Point defects in crystals that contain nitrogen: change in volume per atom and distance to the site's neighbours

We calculated change in volume per atom and distance to the site's neighbours for 11 point defects in crystals that contain nitrogen with r2SCAN, using GPAW. The table gives the results.

```
crystal  crystal structure                     defect  change in volume (%)  mean distance to neighbours (Å)
Zr4Ru2N              Fd-3m  W-doped, cell of 28 atoms                 −0.91                           2.6060
TiMoN2               P-6m2                     25% Sn                  3.62                           2.0743
B4AsN3                Pmm2                     25% Ge                 49.06                           2.3018
TaMoN2                Pmm2                      25% O                  2.00                           2.2680
MoN               P6_3/mmc                      25% W                  0.24                           2.2077
NaSnN               P6_3mc                   12.5% Sb                  0.45                           2.1415
AlB3N4               P-4m2                   16.7% Hg                 16.65                           2.0515
NbN                WC type                     25% Ta                 −0.06                           2.2202
HfNbCN                P3m1                      25% W                 −1.20                           2.1965
TaNbCN                P3m1                     25% Se                  8.09                           2.4427
W3Mo5N8               P3m1                    12.5% O                  0.78                           2.2939
```

No clear link between the distance to the site's neighbours and the change in volume per atom appears here. For B4AsN3 with 25% Ge and W3Mo5N8 with 12.5% O, the distance to the site's neighbours is nearly equal (2.3018 Å, 2.2939 Å), whereas the change in volume per atom is clearly not (49.06 %, 0.78 %).